MACE-MPA-0+D3(BJ) calculations with MACE were performed for 9 point defects in crystals that contain selenium, and the resulting change in volume per atom and distance to the site's neighbours are given in the table.

| crystal | crystal structure | defect | change in volume (%) | mean distance to neighbours (Å) |
|---|---|---|---|---|
| Sn2SeS3 | P3m1 | 8.33% Br, −1% biaxial strain in the (0001) plane | 1.7 | 2.860 |
| SnSe2 | CdI2 type | S-doped, cell of 27 atoms | −0.9 | 2.604 |
| HfSeS | P-3m1 | Zr-doped, cell of 36 atoms | 0.1 | 2.674 |
| Mo4Se5S3 | Cm | W-doped, cell of 24 atoms | 0.5 | 2.505 |
| Mo2TeSe3 | P3m1 | 16.7% Cl | 0.0 | 2.513 |
| GeSnSe4 | I-4 | 12.5% Al | −1.6 | 2.400 |
| WMo3Se5S3 | P3m1 | P-doped, cell of 36 atoms | −0.2 | 2.394 |
| WMoSe4 | P-3m1 | 25% Sb | 1.6 | 2.807 |
| W3MoSe6S2 | P3m1 | 16.7% Sb | 1.2 | 2.819 |

As a general tendency, crystals whose change in volume per atom is larger also have a larger distance to the site's neighbours. One counterexample is found in W-doped Mo4Se5S3, whose change in volume per atom is larger than that of S-doped SnSe2 (0.5 % against −0.9 %) while its distance to the site's neighbours is smaller (2.505 Å against 2.604 Å).